# Calculated change in volume per atom and distance to the site's neighbours of point defects in crystals that contain nitrogen

Using Quantum ESPRESSO at the PBEsol level, we obtained the change in volume per atom and distance to the site's neighbours of 12 point defects in crystals that contain nitrogen, as listed below.

```
crystal     crystal structure                      defect  change in volume (%)  mean distance to neighbours (Å)
Sc2GaIn2N5                R3m                       20% C                   2.3                           2.3204
Al2PN                    P3m1                      25% Se                   2.0                           2.4187
YSc4N5                   R-3m   O-doped, cell of 30 atoms                  -0.3                           2.3370
Ti3Nb2N5               I4/mmm                       20% P                  15.0                           2.4983
Sc3AlN4                  Cmmm  Ge-doped, cell of 32 atoms                   4.9                           2.4147
ZrTi2N3                 P-3m1                    11.1% Nb                  -0.5                           2.2288
Ga2AsN                    R3m                       25% S                   9.2                           2.5156
Sc3InN4                  P2/c                    16.7% Ca                   3.1                           2.3409
ScAlN2                   P3m1                    11.1% Si                  -0.5                           1.8070
NbN                    I4_1md                      25% Ge                  16.2                           2.4333
Y2Sc3N5                  Immm                       20% C                   2.2                           2.3572
MgSiN2                    R3m                       25% C                   2.2                           1.7614
```

The 6 crystals that contain scandium have a mean change in volume per atom of 2.0 %, compared with 7.3 % for the rest. Across the table, change in volume per atom and distance to the site's neighbours broadly rise together. Exceptions do occur. Sc2GaIn2N5 with 20% C has a larger change in volume per atom than Al2PN with 25% Se (2.3 % against 2.0 %), yet its distance to the site's neighbours is smaller (2.3204 Å against 2.4187 Å). Nor does the tendency hold for MgSiN2 with 25% C and O-doped YSc4N5. Here the change in volume per atom of MgSiN2 with 25% C, 2.2 %, is larger than the -0.3 % of O-doped YSc4N5, but the corresponding distance to the site's neighbours values are 1.7614 Å and 2.3370 Å, so the distance to the site's neighbours of MgSiN2 with 25% C is smaller.